Below are 18 crystals that contain magnesium. For each one, the table shows the band gap, volume per atom and formation energy that come out of our LDA calculations in CP2K. These results leave open whether every crystal in the list can be made, and some of them exist only on paper.

```
crystal,band gap (eV),volume per atom (Å³),formation energy (eV/atom)
MgGe2SnTe5 (P3m1),0.00,27.2,-0.2100
MgHgSe2 (P-4m2),0.46,27.0,-0.6676
MgCdSeS (Pmm2),1.44,25.0,-0.9446
Mg2SeS (I-42d),2.61,24.1,-1.3008
MgPbSe2 (R-3m),0.58,23.7,-0.8310
Mg3SeS2 (I-4m2),2.65,23.5,-1.3430
Mg4SbI2N (I-4m2),0.00,23.3,-0.5610
MgSiAs2 (I-42d),1.40,22.9,-0.2893
MgZnSeS (Cc),2.07,22.1,-1.0376
MgGaIn2 (I-4m2),0.00,21.7,-0.0266
MgCuPBr (R3m),0.00,19.5,-0.5886
Y2MgNiCu (Cmmm),0.00,19.4,-0.3255
Ca3Mg3N4 (C2),0.80,14.7,-0.9032
Mg2MoBrN2 (P-6m2),0.00,13.8,-0.6897
MgSnO3 (R-3),2.88,11.1,-2.2780
MgZn3C4N8 (R-3m),1.89,10.3,-0.3644
MgZnO2 (C2/m),2.05,9.4,-2.2031
Mg3ZnO4 (Pmmm),2.83,9.3,-2.5333
```

When the formation energy goes up, the band gap mostly goes down. MgSiAs2 breaks this: its formation energy is -0.2893 eV/atom against -0.6897 eV/atom for Mg2MoBrN2, so it has the higher formation energy, yet its band gap of 1.40 eV is larger than the 0.00 eV of Mg2MoBrN2.

Averaging the formation energy over the 3 crystals that contain oxygen gives -2.3381 eV/atom. Over the remaining crystals it gives -0.6722 eV/atom. If we scan the formation energy column, MgGaIn2 comes out on top and Mg3ZnO4 ends up at the bottom.